## Point defects in crystals that contain scandium compared by density of states near the Fermi level and maximum shift of a host atom

For 10 point defects in crystals that contain scandium, density of states near the Fermi level and maximum shift of a host atom were computed using r2SCAN in the unnamed code, and the results are collected below.

```json
[
  {"crystal": "ScInCu", "crystal structure": "P6_3/mmc", "defect": "Sc interstitial, cell of 37 atoms", "DOS within 0.4 eV of the Fermi level (states/eV per atom)": 0.6, "max. shift of a host atom (Å)": 1.04},
  {"crystal": "ScNi2", "crystal structure": "cubic Laves", "defect": "Ni-on-Sc antisite, cell of 24 atoms", "DOS within 0.4 eV of the Fermi level (states/eV per atom)": 0.8, "max. shift of a host atom (Å)": 0.26},
  {"crystal": "Sc3TiN4", "crystal structure": "Pm-3m", "defect": "Sc vacancy, cell of 31 atoms", "DOS within 0.4 eV of the Fermi level (states/eV per atom)": 0.1, "max. shift of a host atom (Å)": 0.22},
  {"crystal": "Sc8Se", "crystal structure": "P-62m", "defect": "Sc vacancy (13-fold site), cell of 26 atoms", "DOS within 0.4 eV of the Fermi level (states/eV per atom)": 1.1, "max. shift of a host atom (Å)": 0.20},
  {"crystal": "Sc3S2", "crystal structure": "R-3m", "defect": "Ar interstitial, cell of 36 atoms", "DOS within 0.4 eV of the Fermi level (states/eV per atom)": 0.6, "max. shift of a host atom (Å)": 0.17},
  {"crystal": "ScAl2GaP4", "crystal structure": "P4/mmm", "defect": "Ga vacancy, +3% biaxial strain in the (001) plane, cell of 31 atoms", "DOS within 0.4 eV of the Fermi level (states/eV per atom)": 0.3, "max. shift of a host atom (Å)": 0.15},
  {"crystal": "ScC", "crystal structure": "rock salt", "defect": "Sc vacancy, cell of 53 atoms", "DOS within 0.4 eV of the Fermi level (states/eV per atom)": 0.7, "max. shift of a host atom (Å)": 0.14},
  {"crystal": "LiSc2Co", "crystal structure": "Heusler", "defect": "Li-on-Sc antisite, cell of 32 atoms", "DOS within 0.4 eV of the Fermi level (states/eV per atom)": 0.7, "max. shift of a host atom (Å)": 0.11},
  {"crystal": "ScAl2", "crystal structure": "cubic Laves", "defect": "Al-on-Sc antisite, cell of 24 atoms", "DOS within 0.4 eV of the Fermi level (states/eV per atom)": 0.5, "max. shift of a host atom (Å)": 0.11},
  {"crystal": "BaSc4Si3", "crystal structure": "P4/mmm", "defect": "Si interstitial, cell of 33 atoms", "DOS within 0.4 eV of the Fermi level (states/eV per atom)": 0.5, "max. shift of a host atom (Å)": 0.10}
]
```

Between the Si interstitial in BaSc4Si3 (0.10 Å) and the Sc interstitial in ScInCu (1.04 Å) lies the whole spread of maximum shift of a host atom in this table. Here the maximum shift of a host atom gives no useful hint about the density of states near the Fermi level.